# Calculated mean nearest-neighbour distance and formation energy of crystals of space group Imm2

All mean nearest-neighbour distance and formation energy values for the 17 crystals of space group Imm2 below were calculated in VASP at the PBE level.

```
crystal     mean nearest-neighbour distance (Å)  formation energy (eV/atom)
B5Sb3N2                                   1.834                       0.521
Al4W4Bi3Sb                                2.785                       0.395
VNiPd                                     2.577                      -0.232
Al2CoNi2                                  2.416                      -0.262
Ga3PN2                                    2.041                      -0.292
SnPb2Te2Se                                3.037                      -0.413
ReMoTe2S2                                 2.505                      -0.476
Cd3TeSe2                                  2.714                      -0.560
SrTiGa2Pt2                                2.687                      -0.640
AlGa4N5                                   1.941                      -0.646
ZnCd2Se2S                                 2.493                      -0.646
Ca2MgPdPt                                 2.841                      -0.772
NaLi2N3O6                                 1.524                      -0.891
ZnCdCuO3                                  2.033                      -0.910
Mg3TeSeS                                  2.584                      -1.152
Hf2Ti3C2N3                                2.173                      -1.416
BaCaTi2O6                                 2.016                      -3.091
```

Across these entries, the formation energy does not follow the mean nearest-neighbour distance in any recognizable way. Of all the crystals in the table, B5Sb3N2 shows the highest formation energy (0.521 eV/atom) and BaCaTi2O6 the lowest (-3.091 eV/atom). Taken separately, the 3 crystals that contain titanium average -1.716 eV/atom in formation energy, and the rest average -0.453 eV/atom. Although the mean nearest-neighbour distance of ZnCdCuO3 (2.033 Å) is almost equal to that of BaCaTi2O6 (2.016 Å), their formation energies differ markedly, at -0.910 eV/atom and -3.091 eV/atom.